**Table of substitution energy, change in volume per atom and distance to the site's neighbours for phosphorus-doped crystals that contain tellurium**

The following 9 phosphorus-doped crystals that contain tellurium were calculated with PET-OMAD-S in UPET 0.3.1, and the table gives their substitution energy, change in volume per atom and distance to the site's neighbours.

| crystal | crystal structure | defect | substitution energy (eV) | change in volume (%) | mean distance to neighbours (Å) |
|---|---|---|---|---|---|
| SnPb3Te3Se | P4/mmm | P-doped, cell of 32 atoms | 1.3 | -0.991 | 2.9694 |
| SbAsTe2S | R3m | P-doped, cell of 35 atoms | 0.4 | -1.362 | 2.8007 |
| RhTe2 | Pa-3 | P-doped, cell of 24 atoms | -0.1 | -2.191 | 2.5113 |
| PdTe | NiAs type | P-doped, cell of 32 atoms | 0.5 | -1.616 | 2.4914 |
| Cd2TeSe | R3m | P-doped, cell of 28 atoms | 1.5 | -1.035 | 2.4912 |
| Cd3HgTe3Se | R3m | P-doped, cell of 32 atoms | 1.3 | -0.964 | 2.4823 |
| IrTeSe | R3 | P-doped, cell of 24 atoms | -0.7 | -2.460 | 2.4558 |
| Hg4Te3S | I-42m | P-doped, cell of 32 atoms | 0.9 | -0.438 | 2.4502 |
| Zn4Cd2Te3S3 | Cm | P-doped, cell of 36 atoms | 0.7 | -1.941 | 2.3282 |

Of the crystals listed, P-doped Cd2TeSe has the highest substitution energy, at 1.5 eV, and P-doped IrTeSe the lowest, at -0.7 eV. In general, the substitution energy is higher where the change in volume per atom is larger. The relation is a tendency, not a rule. A counterexample is P-doped Hg4Te3S against P-doped Cd2TeSe: its change in volume per atom is larger (-0.438 % against -1.035 %), but its substitution energy of 0.9 eV is lower than the 1.5 eV of P-doped Cd2TeSe. Splitting the table by whether the crystals contain cadmium gives mean substitution energies of 1.2 eV for those 3 crystals and 0.4 eV for the others. The defects carry no charge, and the atoms added or removed are exchanged with the pure elements.